Results for crystals that contain boron: elastic constant C33, volume per atom and elastic constant C13

We calculated the elastic constant C33, volume per atom and elastic constant C13 of 16 crystals that contain boron with PET-OMat-S as implemented in UPET 0.3.1, and the values are collected in the table. The mean atomic mass was not calculated but followed directly from the formula of each crystal.

| crystal | structure | C33 (GPa) | volume per atom (Å³) | mean atomic mass (u) | C13 (GPa) |
|---|---|---|---|---|---|
| Ga2InBSb4 | P3m1 | 109 | 28.509 | 94.01 | 27.3 |
| In4BAs2P3 | R3m | 132 | 24.736 | 71.29 | 36.0 |
| InBSbAs | R3m | 19 | 22.051 | 80.58 | 31.9 |
| AlGa2BAs4 | R3m | 156 | 21.224 | 59.62 | 33.9 |
| NbSn2B | R3m | 73 | 19.424 | 85.28 | 41.1 |
| InBAsN | P3m1 | 192 | 15.267 | 53.64 | 61.7 |
| LiPt3B | P6/mmm | 394 | 14.591 | 120.60 | 80.8 |
| GaBAsN | R3m | 340 | 13.143 | 42.37 | 38.3 |
| InBN2 | P3m1 | 493 | 10.758 | 38.41 | 101.7 |
| ZrB2 | P6/mmm | 409 | 10.298 | 37.61 | 123.9 |
| Sc2BN3 | P-3m1 | 458 | 9.481 | 23.79 | 115.6 |
| Ga2B3SbN6 | P3m1 | 404 | 9.449 | 31.47 | 51.0 |
| Mg2WB6 | P6/mmm | 310 | 9.265 | 33.03 | 64.6 |
| AlGa2B3N6 | P3m1 | 655 | 8.626 | 23.57 | 97.1 |
| MnB | I4_1/amd | 499 | 8.315 | 32.87 | 132.8 |
| AlInB4N6 | P3m1 | 672 | 8.160 | 22.42 | 111.9 |

- The elastic constant C33 was highest for AlInB4N6 (672 GPa) and lowest for InBSbAs (19 GPa).
- A tendency was seen for the elastic constant C33 to be lower in crystals with a larger volume per atom.
- The trend was broken by InBN2 and Mg2WB6: although the volume per atom was larger for InBN2 (10.758 Å³) than for Mg2WB6 (9.265 Å³), the elastic constant C33 of InBN2 was higher, at 493 GPa against 310 GPa.
- An additional deviation was observed between Ga2InBSb4 and InBSbAs. Compared with InBSbAs, Ga2InBSb4 showed a larger volume per atom (28.509 Å³ against 22.051 Å³), while its elastic constant C33 was higher (109 GPa against 19 GPa).
- Grouping the crystals showed that the 5 that contain arsenic had an average elastic constant C33 of 168 GPa, while the remaining ones had an average of 407 GPa.

Calculations of this kind do not show whether all of these crystals can be made, and some of them exist only on paper.